Below you will find 9 crystals of space group R3m that contain tellurium. Their c-axis lattice thermal conductivity at 300 K and lattice parameter a were calculated with r2SCAN, and the unnamed code was the program used.

```
crystal      c-axis lattice thermal conductivity at 300 K (W/(m K))  a (Å)
Zn2TeS                                                         9.82   4.08
Cd2TeS                                                         4.56   4.39
Cd5Te4Se                                                       4.30   4.58
Cd5Te2Se3                                                      3.93   4.46
Zn2Cd3Te5                                                      3.37   4.50
ZnCd4Te3Se2                                                    3.19   4.45
Cd4HgTe3Se2                                                    1.24   4.52
Cd3Hg2Te5                                                      1.10   4.64
Hg5Te4Se                                                       0.60   4.60
```

Among these crystals, Zn2TeS has the highest c-axis lattice thermal conductivity at 300 K (9.82 W/(m K)). The lowest value, 0.60 W/(m K), is found for Hg5Te4Se. Next, compare lattice parameter a and c-axis lattice thermal conductivity at 300 K. In this table, a larger lattice parameter a usually goes along with a lower c-axis lattice thermal conductivity at 300 K. Exceptions do occur, such as Cd5Te4Se compared with ZnCd4Te3Se2. With 4.58 Å against 4.45 Å, Cd5Te4Se has the larger lattice parameter a, but its c-axis lattice thermal conductivity at 300 K (4.30 W/(m K)) is higher than that of ZnCd4Te3Se2 (3.19 W/(m K)).